# Crystals of three elements: density of states at the Fermi level and volume per atom

For a first look at crystals of three elements, the table shows the density of states at the Fermi level and volume per atom of 12 of them, as calculated with PBEsol in Quantum ESPRESSO.

\begin{tabular}{lrr}
\hline
crystal & DOS at the Fermi level (states/eV per atom) & volume per atom (Å³) \\
\hline
BaZn2As2 (I4/mmm) & 0.049 & 22.2 \\
Au2HgN (P4/mmm) & 0.196 & 21.9 \\
CrCoSb4 (P2/m) & 0.421 & 20.4 \\
Sc3TlN (Pm-3m) & 0.451 & 17.2 \\
BaReO3 (P6\_3/mmc) & 0.153 & 14.7 \\
NiPdGe2 (P4mm) & 0.293 & 14.1 \\
NiMoP (P-62m) & 0.916 & 12.8 \\
NiPdSi (P6\_3/mmc) & 0.525 & 12.2 \\
WSiC2 (P-4m2) & 0.707 & 11.7 \\
VSiC2 (P6\_3mc) & 0.527 & 10.8 \\
ZrVC2 (P4/mmm) & 0.477 & 10.8 \\
ZnFeO2 (P4/mmm) & 0.571 & 9.9 \\
\hline
\end{tabular}

Of all the crystals in the table, NiMoP has the highest density of states at the Fermi level, 0.916 states/eV per atom, and BaZn2As2 has the lowest, 0.049 states/eV per atom. As a general tendency, the volume per atom is smaller where the density of states at the Fermi level is higher. Here is one case that does not fit: the density of states at the Fermi level is 0.916 states/eV per atom for NiMoP and 0.477 states/eV per atom for ZrVC2, while the volume per atom is 12.8 Å³ for NiMoP and 10.8 Å³ for ZrVC2, so NiMoP has the larger volume per atom of the two.